We calculated the lattice parameter c, mean nearest-neighbour distance and lattice parameter b of 12 crystals of space group Pbam with PBE in SIESTA, and the table collects the results.

```
crystal    c (Å)  mean nearest-neighbour distance (Å)    b (Å)
Nb2O5     3.5572                                1.863  12.1309
Ta2O5     3.5724                                1.871  12.0213
Zn2SnO4   3.3279                                1.989   9.7346
BaTa2O6   3.9480                                2.028  10.6089
Mg2SnO4   3.1402                                2.076   9.9606
Cd2SnO4   3.2800                                2.183  10.0259
Ca2SnO4   3.3376                                2.198   9.7797
Sr2HfO4   3.3887                                2.227  10.3210
Ca2PbO4   3.4535                                2.273   9.8819
Ba2SnO4   3.5430                                2.299  10.5844
Ba2PbO4   3.6886                                2.388  10.6642
Na2MnCl4  3.8951                                2.629  11.9739
```

Sorting the crystals by lattice parameter c gives no clear pattern in their mean nearest-neighbour distance.